The table lists 11 hydrogen interstitials with their maximum gap near the Fermi level and maximum atomic spin moment. All values come from r2SCAN calculations run in VASP. The atoms were not relaxed in these runs. That step had been done before, with PBE.

```
crystal	crystal structure	defect	max. gap near the Fermi level (eV)	max. spin moment of an atom (μB)
AlBSbAs	R3m	H interstitial, cell of 29 atoms	0.38	0.27
Si6GeC5	P31m	H interstitial, cell of 37 atoms	0.65	0.15
Zr2HfTiO8	Pm	H interstitial, cell of 25 atoms	1.77	0.31
MgO	rock salt	H interstitial, cell of 33 atoms	1.98	0.30
TaNbO5	Pm	H interstitial, cell of 29 atoms	2.00	0.38
CdMoSnO6	P312	H interstitial, cell of 28 atoms	2.05	0.37
NaHO	P2_1/m	H interstitial, cell of 25 atoms	2.12	0.33
TiSi3O8	C2/m	H interstitial, cell of 37 atoms	2.27	0.38
CaCuF4	I4/mcm	H interstitial, cell of 25 atoms	2.45	0.70
BN	wurtzite	H interstitial, cell of 37 atoms	2.98	0.37
YTaO4	P2/c	H interstitial, cell of 25 atoms	3.76	0.48
```

Now compare the maximum gap near the Fermi level with the maximum atomic spin moment. Crystals whose maximum gap near the Fermi level is larger mostly have a larger maximum atomic spin moment too. This is a tendency, not a strict rule. Not every pair follows this. For the H interstitial in NaHO, the maximum gap near the Fermi level is 2.12 eV, above the 2.00 eV of the H interstitial in TaNbO5. But the maximum atomic spin moment of the H interstitial in NaHO is 0.33 μB, which is smaller than the 0.38 μB of the H interstitial in TaNbO5. The H interstitial in BN and the H interstitial in TiSi3O8 are another case. Compare the maximum gap near the Fermi level first: 2.98 eV for the H interstitial in BN and 2.27 eV for the H interstitial in TiSi3O8. So the H interstitial in BN has the larger maximum gap near the Fermi level. Now the maximum atomic spin moment: 0.37 μB for the H interstitial in BN and 0.38 μB for the H interstitial in TiSi3O8. So the maximum atomic spin moment of the H interstitial in BN is smaller, which goes against the tendency. In the table, the H interstitial in YTaO4 has the largest maximum gap near the Fermi level. That value is 3.76 eV. At the other end sits the H interstitial in AlBSbAs, with 0.38 eV.